For 9 crystals that contain silver, volume per atom, formation energy and density were calculated with PBEsol using GPAW 26.7.0. The results are given below. Unlike the other columns, the mean atomic mass needs no calculation. The formula gives it.

| crystal | volume per atom (Å³) | formation energy (eV/atom) | mean atomic mass (u) | density (g/cm³) |
|---|---|---|---|---|
| In3AgSb2Te2 (P-4m2) | 33.56 | -0.147 | 118.9 | 5.88 |
| KAgBr2 (P-3m1) | 28.13 | -1.080 | 76.7 | 4.53 |
| K3Ag3As2 (R-3m) | 26.67 | -0.332 | 73.8 | 4.60 |
| Ga2Ag2Te2SeS (P3m1) | 21.26 | -0.162 | 90.2 | 7.04 |
| ScAgS2 (R3m) | 20.04 | -1.266 | 54.2 | 4.50 |
| Ag2AuSn (Heusler) | 18.48 | -0.014 | 132.9 | 11.94 |
| InAg6Pb (P4/mmm) | 18.42 | 0.010 | 121.2 | 10.92 |
| MgCuAg (Imma) | 16.32 | -0.100 | 65.2 | 6.64 |
| InNiAgAu (F-43m) | 16.03 | -0.039 | 119.6 | 12.39 |

- For In3AgSb2Te2 the volume per atom is 33.56 Å³. No crystal in the table goes above that. For InNiAgAu it is 16.03 Å³, and none goes below.
- A rough rule holds in this set. A higher density tends to come with a smaller volume per atom. Treat it as a tendency only.
- Not every pair follows the trend. For In3AgSb2Te2 the density is 5.88 g/cm³ and the volume per atom is 33.56 Å³. For ScAgS2 they are 4.50 g/cm³ and 20.04 Å³. So In3AgSb2Te2 has the higher density, but its volume per atom is larger.
- Compare In3AgSb2Te2 and ScAgS2. The atoms of In3AgSb2Te2 take up more room, yet In3AgSb2Te2 has the higher density. The mean atomic mass settles it: 118.9 u for In3AgSb2Te2, 54.2 u for ScAgS2.
- Ag2AuSn and MgCuAg likewise go against the tendency. With 11.94 g/cm³, Ag2AuSn has a higher density than MgCuAg, which has 6.64 g/cm³. But the volume per atom of Ag2AuSn is larger: 18.48 Å³, compared with 16.32 Å³ for MgCuAg.
- The volume per atom of Ag2AuSn is larger than that of MgCuAg. Still, Ag2AuSn is denser. This is fully explained by mass. The mean atomic mass is 132.9 u for Ag2AuSn and 65.2 u for MgCuAg.